The table gives mean nearest-neighbour distance, ionisation energy and band gap of 16 films with (11-20) faces. These are calculated values, obtained with PBE in VASP 6.6.1.

```
crystal            crystal structure    film  mean nearest-neighbour distance (Å)  ionisation energy (eV)  band gap (eV)
CsSbF6(11-20)                    R-3   8.2 Å                               2.0690                    9.51          5.133
BN(11-20)                   wurtzite   3.8 Å                               1.4620                    6.20          2.175
Sr2IBrCl2(11-20)                 R3m   7.2 Å                               2.9461                    5.78          3.661
CdHg2S3(11-20)                  P3m1   6.3 Å                               2.5204                    5.70          1.117
ZnCdHgSe3(11-20)                P3m1   8.6 Å                               2.5405                    5.61          1.101
MgZn3Te2S2(11-20)               P3m1   6.3 Å                               2.4389                    5.51          2.097
ZnHgTeSe(11-20)                  R3m   8.8 Å                               2.5760                    5.30          1.042
Cu3AuSO(11-20)                   R3m  13.1 Å                               1.9839                    5.12          0.950
CuAgBr2(11-20)                  P3m1   4.2 Å                               2.4326                    5.05          1.436
AlIn4As5(11-20)                  R3m   8.6 Å                               2.6007                    5.00          0.945
CdPbTe2(11-20)                  R-3m   4.5 Å                               2.8699                    4.94          1.069
Al2InSb2As(11-20)               P3m1   6.6 Å                               2.6304                    4.94          0.265
Ga2SbP(11-20)                   P3m1   8.3 Å                               2.4348                    4.94          1.069
InBP2(11-20)                    P3m1   7.3 Å                               2.0992                    4.84          0.595
AlGaBiAs(11-20)                  R3m   8.6 Å                               2.5568                    4.54          0.612
CsLaNF(11-20)                    R3m   3.9 Å                               2.4297                    2.19          0.952
```

Sorting by band gap roughly sorts by ionisation energy too. A larger band gap mostly means a higher ionisation energy. The trend fails for CsLaNF(11-20) and Al2InSb2As(11-20). Of the two, CsLaNF(11-20) has the larger band gap, at 0.952 eV against 0.265 eV. Yet its ionisation energy of 2.19 eV is lower than the 4.94 eV of Al2InSb2As(11-20).

CdPbTe2(11-20) and Cu3AuSO(11-20) are another exception. CdPbTe2(11-20) has the larger band gap (1.069 eV against 0.950 eV), but its ionisation energy is lower (4.94 eV against 5.12 eV). The ionisation energy of CsSbF6(11-20) is the highest in the set (9.51 eV). The ionisation energy of CsLaNF(11-20) is the lowest (2.19 eV).